# Table: density of states near the Fermi level and lattice parameter b of crystals of space group Pmn2_1 that contain silicon

The table lists density of states near the Fermi level and lattice parameter b for 13 crystals of space group Pmn2_1 that contain silicon, calculated with PBE in CP2K.

```
crystal   DOS within 0.2 eV of the Fermi level (states/eV per atom)  b (Å)
Ru2SiGe                                                        0.76   5.92
TiRuSi2                                                        0.64   6.02
TiTaSiGe                                                       0.62   7.75
TiIrSi2                                                        0.53   5.73
HfTaSiGe                                                       0.51   7.77
ZrTaSiGe                                                       0.44   7.78
CoIrSi2                                                        0.43   5.45
NiPtSiGe                                                       0.31   5.51
HfNiSi2                                                        0.28   5.69
ZrPtSi2                                                        0.27   5.83
CoPtSiGe                                                       0.24   5.39
NiIrSiGe                                                       0.19   5.35
PtIrSi2                                                        0.13   5.47
```

As a rule, though not without exceptions, a crystal with a higher density of states near the Fermi level also has a larger lattice parameter b. Ru2SiGe and ZrTaSiGe run against this: Ru2SiGe has the higher density of states near the Fermi level (0.76 states/eV per atom against 0.44 states/eV per atom), yet its lattice parameter b is smaller, 5.92 Å against 7.78 Å. Along TiTaSiGe 0.62 states/eV per atom, ZrTaSiGe 0.44 states/eV per atom, HfTaSiGe 0.51 states/eV per atom, one element moves down its group, but the density of states near the Fermi level neither rises nor falls all the way.

Whether every crystal here can actually be made is not settled by calculations of this kind. Some are known only on paper.